Below are calculated lattice parameter a, band gap and bulk modulus for 7 crystals with the cubic perovskite structure. The method throughout is LAK, and the code is VASP.

```
crystal  a (Å)  band gap (eV)  bulk modulus (GPa)
SrHfO3   4.128           4.53               176.8
CaSnO3   4.032           2.85               169.8
KTaO3    4.013           2.79               206.7
ZrSnO3   4.190           2.31               160.3
MgSnO3   3.997           1.73               174.5
SrHfS3   4.984           1.28                82.5
SrHfSe3  5.234           0.79                67.1
```

On the whole, the lattice parameter a goes down as the bulk modulus goes up. Expect some exceptions. For SrHfO3 and CaSnO3 the rule breaks down. The bulk modulus is 176.8 GPa for SrHfO3 and 169.8 GPa for CaSnO3, while the lattice parameter a is 4.128 Å for SrHfO3 and 4.032 Å for CaSnO3, so the lattice parameter a of SrHfO3 is larger.